## Computed densities of states near the Fermi level of selected crystals of two elements

For 18 crystals of two elements, the densities of states near the Fermi level were calculated with LDA using VASP 6.6.1. The results are given in the table. Atomic positions and cell parameters were taken from earlier relaxations with PBEsol. The mean atomic mass in the table is determined by the composition alone and is not an output of the calculations.

| crystal | structure | mean atomic mass (u) | DOS within 0.2 eV of the Fermi level (states/eV per atom) |
|---|---|---|---|
| ScN | rock salt | 29.48 | 0.034 |
| Li3Ga2 | R-3m | 32.05 | 0.192 |
| CaSi | Cmcm | 34.08 | 0.468 |
| Ti2N | I4_1/amd | 36.58 | 0.421 |
| Nb2S5 | P2/m | 49.44 | 0.588 |
| SiGe | NiAs type | 50.36 | 0.347 |
| Ti2Ga | P6_3/mmc | 55.15 | 1.186 |
| LaSi2 | I4_1/amd | 65.03 | 0.515 |
| Cu2As | P4/nmm | 67.34 | 0.328 |
| V3Au | Pm-3n | 87.45 | 1.785 |
| TaV2 | cubic Laves | 94.28 | 1.296 |
| CoRu8 | I4/mmm | 96.39 | 1.108 |
| TiTa | I4_1/amd | 114.41 | 1.723 |
| Ta2C | CdI2 type | 124.64 | 0.240 |
| AuBr | Cmcm | 138.44 | 0.211 |
| LiIr3 | Imm2 | 145.90 | 0.716 |
| PtTe2 | CdI2 type | 150.09 | 0.431 |
| CuAu2 | P-3m1 | 152.50 | 0.279 |

The highest density of states near the Fermi level in the table is found for V3Au, with 1.785 states/eV per atom. The lowest density of states near the Fermi level is that of ScN, with 0.034 states/eV per atom. Sorting the crystals by density of states near the Fermi level does not produce any clear ordering in mean atomic mass. A mean density of states near the Fermi level of 1.110 states/eV per atom is found for the 3 crystals that contain titanium, and one of 0.569 states/eV per atom for the rest.